Crystals that contain tantalum, Fermi velocity and volume per atom

Below are the Fermi velocity and volume per atom for 6 crystals that contain tantalum. I computed every value with rMS-RPBEl in VASP.

| crystal | structure | mean Fermi velocity (×10⁵ m/s) | volume per atom (Å³) |
|---|---|---|---|
| TaPt | P4/mmm | 6.41 | 15.93 |
| TiTaIrMo | F-43m | 4.67 | 15.63 |
| TaAu | P4/mmm | 6.45 | 17.09 |
| TaRh | P4/mmm | 6.28 | 15.55 |
| TaIr | P4/mmm | 6.53 | 15.68 |
| TaCo3 | Cu3Au type | 3.04 | 11.68 |

I see a tendency for the volume per atom to be larger where the Fermi velocity is higher. Compare TaRh and TiTaIrMo. The Fermi velocity of TaRh is higher (6.28 ×10⁵ m/s against 4.67 ×10⁵ m/s), and still its volume per atom is smaller (15.55 Å³ against 15.63 Å³). TaAu has the largest volume per atom in the table (17.09 Å³), and TaCo3 has the smallest volume per atom (11.68 Å³).